## Computed mean nearest-neighbour distance and ionisation energy for a set of films with (100) faces

We calculated the mean nearest-neighbour distance and ionisation energy of 8 films with (100) faces with PBEsol as implemented in VASP, and the values are collected in the table.

<table>
<tr><th>crystal</th><th>crystal structure</th><th>film</th><th>mean nearest-neighbour distance (Å)</th><th>ionisation energy (eV)</th></tr>
<tr><td>Al3GaO6(100)</td><td>–</td><td>12 Å, Ga at the surface</td><td>1.798</td><td>7.20</td></tr>
<tr><td>CuSbS2(100)</td><td>Pnma</td><td>9.0 Å</td><td>2.333</td><td>5.14</td></tr>
<tr><td>SrHfO3(100)</td><td>I4/mcm</td><td>11.4 Å</td><td>2.109</td><td>6.10</td></tr>
<tr><td>Cu2IN(100)</td><td>C2</td><td>4.7 Å</td><td>1.925</td><td>5.38</td></tr>
<tr><td>CuBiSeO(100)</td><td>P4/nmm</td><td>7.8 Å</td><td>2.271</td><td>4.24</td></tr>
<tr><td>ZrO2(100)</td><td>–</td><td>9 Å, Zr at the surface</td><td>2.056</td><td>5.16</td></tr>
<tr><td>GeSnO4(100)</td><td>P-42_1m</td><td>4.6 Å</td><td>1.810</td><td>8.43</td></tr>
<tr><td>AlGa2SbAs2(100)</td><td>Imm2</td><td>8.3 Å</td><td>2.481</td><td>4.77</td></tr>
</table>

Crystals with a higher ionisation energy generally had a smaller mean nearest-neighbour distance, although the trend was not strict. For CuSbS2(100) and CuBiSeO(100), the relation was reversed: CuSbS2(100) had the higher ionisation energy (5.14 eV, compared with 4.24 eV), yet its mean nearest-neighbour distance (2.333 Å) was larger than that of CuBiSeO(100) (2.271 Å). Grouping the crystals showed that the 3 that contain copper had an average ionisation energy of 4.92 eV, while the remaining ones had an average of 6.33 eV.